## Computed outward shift of the neighbours and maximum shift of a host atom for point defects in crystals that contain ruthenium

With LDA in VASP, the outward shift of the neighbours and maximum shift of a host atom were calculated for 8 point defects in crystals that contain ruthenium, and the table collects the results.

```
crystal,crystal structure,defect,mean outward shift of neighbours (Å),max. shift of a host atom (Å)
RuSi,P2_13,"Ru vacancy, cell of 31 atoms",-0.066,0.2
SrRuO3,Cmcm,"O vacancy (4-fold site), cell of 29 atoms",0.074,0.1
Ru4Si3Ge,R3,"Ge vacancy, cell of 31 atoms",-0.065,0.1
CoIrRu,P3m1,"Ir vacancy, cell of 26 atoms",-0.022,0.1
Ba2Sr2RuMoO8,Amm2,"Ba vacancy (site 2 of 2), cell of 27 atoms",0.045,0.1
Ru2B3,P6_3/mmc,"Ru-on-B antisite (6-fold site), cell of 40 atoms",0.177,0.2
Ti2TaRu3,P4/mmm,"Ta-on-Ti antisite, cell of 24 atoms",0.019,0.0
NiRu,R-3m,"Ru vacancy, cell of 31 atoms",-0.044,0.1
```

The outward shift of the neighbours does not follow the maximum shift of a host atom in any clear way here. At the extremes of outward shift of the neighbours stand the Ru-on-B antisite in Ru2B3 with 0.177 Å and the Ru vacancy in RuSi with -0.066 Å.